## The density and maximum atomic spin moment of crystals of space group R-3m

This table brings together 8 crystals of space group R-3m and their density and maximum atomic spin moment. The numbers come from PBE calculations run in the unnamed plane-wave code.

```
crystal     density (g/cm³)  max. spin moment of an atom (μB)
K4CrPtF12             3.450                              1.60
Al2CoB6               3.954                              1.49
Rb4CrPtF12            3.985                              1.61
Cs4CrPtF12            4.251                              1.61
TiMn2B6               5.171                              1.87
FeCu4                 8.627                              2.55
FeCo2Ni4              8.801                              2.53
FePd4                10.798                              3.08
```

No crystal here goes above the maximum atomic spin moment of FePd4, which is 3.08 μB, or below that of Al2CoB6, which is 1.49 μB. A larger maximum atomic spin moment mostly goes with a higher density here, although the trend is not strict. K4CrPtF12 goes against this: its maximum atomic spin moment is larger than that of Al2CoB6 (1.60 μB against 1.49 μB), yet its density is lower (3.450 g/cm³ against 3.954 g/cm³).

As a rule, volumes from PBE are slightly larger than measured, so the densities it gives are slightly lower than measured. A calculation of this kind cannot tell us whether a crystal can be made, and some of the crystals listed here exist only on paper.